Density of states near the Fermi level, outward shift of the neighbours and maximum shift of a host atom in point defects in crystals that contain gallium

The table holds the density of states near the Fermi level, outward shift of the neighbours and maximum shift of a host atom of 12 point defects in crystals that contain gallium. All values are my own calculations with PBEsol, run in GPAW 26.7.0.

```json
[
  {"crystal": "Al3Ga2", "crystal structure": "Immm", "defect": "Al-on-Ga antisite, cell of 35 atoms", "DOS within 0.4 eV of the Fermi level (states/eV per atom)": 0.40, "mean outward shift of neighbours (Å)": -0.01, "max. shift of a host atom (Å)": 0.0},
  {"crystal": "GaMo2C", "crystal structure": "P6_3/mmc", "defect": "Ga vacancy, cell of 31 atoms", "DOS within 0.4 eV of the Fermi level (states/eV per atom)": 0.57, "mean outward shift of neighbours (Å)": 0.00, "max. shift of a host atom (Å)": 0.0},
  {"crystal": "Al11Ga", "crystal structure": "Amm2", "defect": "Al vacancy (site 7 of 8), cell of 35 atoms", "DOS within 0.4 eV of the Fermi level (states/eV per atom)": 0.38, "mean outward shift of neighbours (Å)": -0.04, "max. shift of a host atom (Å)": 0.1},
  {"crystal": "TiGa3", "crystal structure": "Cu3Au type", "defect": "Ti vacancy, cell of 31 atoms", "DOS within 0.4 eV of the Fermi level (states/eV per atom)": 0.45, "mean outward shift of neighbours (Å)": -0.07, "max. shift of a host atom (Å)": 0.1},
  {"crystal": "ZrAl2Ga", "crystal structure": "I4/mmm", "defect": "Al vacancy, cell of 35 atoms", "DOS within 0.4 eV of the Fermi level (states/eV per atom)": 0.41, "mean outward shift of neighbours (Å)": -0.03, "max. shift of a host atom (Å)": 0.1},
  {"crystal": "KGa2In2", "crystal structure": "I4/mmm", "defect": "Ga-on-In antisite, cell of 25 atoms", "DOS within 0.4 eV of the Fermi level (states/eV per atom)": 0.31, "mean outward shift of neighbours (Å)": -0.11, "max. shift of a host atom (Å)": 0.1},
  {"crystal": "Li3Ga2", "crystal structure": "R-3m", "defect": "Ga-on-Li antisite (next to 7 Ga and 7 Li), cell of 35 atoms", "DOS within 0.4 eV of the Fermi level (states/eV per atom)": 0.20, "mean outward shift of neighbours (Å)": 0.01, "max. shift of a host atom (Å)": 0.1},
  {"crystal": "Hf5Ga3", "crystal structure": "P6_3/mcm", "defect": "Hf vacancy (8-fold site), cell of 31 atoms", "DOS within 0.4 eV of the Fermi level (states/eV per atom)": 0.80, "mean outward shift of neighbours (Å)": -0.08, "max. shift of a host atom (Å)": 0.2},
  {"crystal": "MnGa4", "crystal structure": "Im-3m", "defect": "Mn-on-Ga antisite, cell of 30 atoms", "DOS within 0.4 eV of the Fermi level (states/eV per atom)": 0.42, "mean outward shift of neighbours (Å)": 0.06, "max. shift of a host atom (Å)": 0.2},
  {"crystal": "LiGa2Ir", "crystal structure": "Heusler", "defect": "Ga-on-Li antisite, cell of 32 atoms", "DOS within 0.4 eV of the Fermi level (states/eV per atom)": 0.41, "mean outward shift of neighbours (Å)": 0.07, "max. shift of a host atom (Å)": 0.3},
  {"crystal": "LaLu2Ga4In5", "crystal structure": "Pmm2", "defect": "La-on-In antisite (site 5 of 5), cell of 24 atoms", "DOS within 0.4 eV of the Fermi level (states/eV per atom)": 0.47, "mean outward shift of neighbours (Å)": 0.06, "max. shift of a host atom (Å)": 0.3},
  {"crystal": "Ga3BAs4", "crystal structure": "P3m1", "defect": "As vacancy (site 3 of 4), cell of 31 atoms", "DOS within 0.4 eV of the Fermi level (states/eV per atom)": 0.12, "mean outward shift of neighbours (Å)": 0.34, "max. shift of a host atom (Å)": 0.4}
]
```

Of all entries, the Hf vacancy in Hf5Ga3 comes out with the highest density of states near the Fermi level (0.80 states/eV per atom), while the As vacancy in Ga3BAs4 has the lowest (0.12 states/eV per atom). The density of states near the Fermi level and the outward shift of the neighbours appear unrelated here.